**Overview of density of states near the Fermi level, distance to the site's neighbours and change in volume per atom for silicon-doped crystals that contain phosphorus**

This page gives calculated density of states near the Fermi level, distance to the site's neighbours and change in volume per atom for 13 silicon-doped crystals that contain phosphorus. The calculations were done in VASP 6.6.1 at the PBEsol level.

```
crystal	crystal structure	defect	DOS within 0.4 eV of the Fermi level (states/eV per atom)	mean distance to neighbours (Å)	change in volume (%)
Al2PN	R-3m	Si-doped, cell of 28 atoms	0.19	2.47	7.58
Al3Ga3As2PN3	P31m	Si-doped, cell of 36 atoms	0.16	1.78	6.09
B4PN3	Cm	Si-doped, cell of 40 atoms	0.08	1.88	5.42
ScP	rock salt	Si-doped, cell of 32 atoms	0.20	2.67	0.50
B2PN	P3m1	Si-doped, cell of 48 atoms	0.04	1.91	0.17
Mo2As3P	Cm	Si-doped, cell of 36 atoms	0.34	2.54	0.13
Al4In2As5P	P3m1	Si-doped, cell of 36 atoms	0.33	2.65	-0.10
Al2In2Sb3P	R3m	Si-doped, cell of 32 atoms	0.14	2.55	-0.10
Mg4PbAs2P2	P4/mmm	Si-doped, cell of 36 atoms	0.45	3.13	-0.10
B3PN2	P3m1	Si-doped, cell of 24 atoms	0.09	1.92	-0.39
GaBAsP	R3m	Si-doped, cell of 28 atoms	0.13	2.21	-1.24
In3AsP2	I4/mmm	Si-doped, cell of 30 atoms	0.44	2.50	-1.25
Au2PbP2	Cmcm	Si-doped, cell of 30 atoms	0.30	3.05	-1.36
```

In terms of density of states near the Fermi level, Si-doped B2PN sits at the low end with 0.04 states/eV per atom and Si-doped Mg4PbAs2P2 at the high end with 0.45 states/eV per atom. There is a rough trend that the distance to the site's neighbours is larger where the density of states near the Fermi level is higher.

Si-doped In3AsP2 and Si-doped ScP do not follow this. The density of states near the Fermi level of Si-doped In3AsP2 is higher (0.44 states/eV per atom versus 0.20 states/eV per atom), but its distance to the site's neighbours of 2.50 Å is smaller than the 2.67 Å of Si-doped ScP. Looking at the 4 crystals that contain boron, their density of states near the Fermi level averages 0.09 states/eV per atom. The other crystals average 0.28 states/eV per atom.